# Point defects in crystals that contain tin, calculated maximum gap near the Fermi level and maximum atomic spin moment

The table lists maximum gap near the Fermi level and maximum atomic spin moment for 13 point defects in crystals that contain tin, calculated with PBEsol in SIESTA. Structural relaxation preceded these calculations and was done with PBE.

| crystal | crystal structure | defect | max. gap near the Fermi level (eV) | max. spin moment of an atom (μB) |
|---|---|---|---|---|
| Mg2SiSnN4 | I-4 | Al-doped, cell of 32 atoms | 2.276 | 0.084 |
| GeSnSe4 | I-4 | Ga-doped, cell of 30 atoms | 1.313 | 0.109 |
| Mg2GeSnO6 | R3 | Al-doped, cell of 40 atoms | 2.961 | 0.136 |
| MgZnSn2O6 | R3 | Al-doped, cell of 40 atoms | 1.851 | 0.157 |
| Si3SnO8 | Immm | Ag-doped, cell of 48 atoms | 2.361 | 0.383 |
| HfSiGe2Sn4O16 | Fmmm | Sn vacancy (site 2 of 2), cell of 23 atoms | 1.113 | 0.475 |
| SnSiO4 | C222_1 | F-doped, cell of 24 atoms | 1.872 | 0.487 |
| SnF2 | P4_12_12 | In-doped, cell of 24 atoms | 1.684 | 0.529 |
| MgCdSn2O6 | R3 | Cu-doped, cell of 40 atoms | 0.499 | 0.588 |
| SnO2 | P4_2/mnm | Sn vacancy, +3% biaxial strain in the (001) plane, cell of 23 atoms | 0.570 | 0.605 |
| SiSn3O8 | C2/m | Sn vacancy (site 1 of 2), cell of 35 atoms | 0.675 | 0.662 |
| ZnSnO3 | R32 | N-doped, cell of 40 atoms | 0.409 | 0.699 |
| Si2Ge3SnN8 | Pm | Ge vacancy (site 1 of 3), cell of 27 atoms | 1.087 | 0.957 |

The largest maximum gap near the Fermi level is found for Al-doped Mg2GeSnO6 and the smallest maximum gap near the Fermi level for N-doped ZnSnO3, at 2.961 eV and 0.409 eV. Crystals with a larger maximum atomic spin moment mostly have a smaller maximum gap near the Fermi level. An exception: the maximum atomic spin moment of Ag-doped Si3SnO8 is larger than that of Ga-doped GeSnSe4 (0.383 μB against 0.109 μB), whereas its maximum gap near the Fermi level is larger (2.361 eV against 1.313 eV).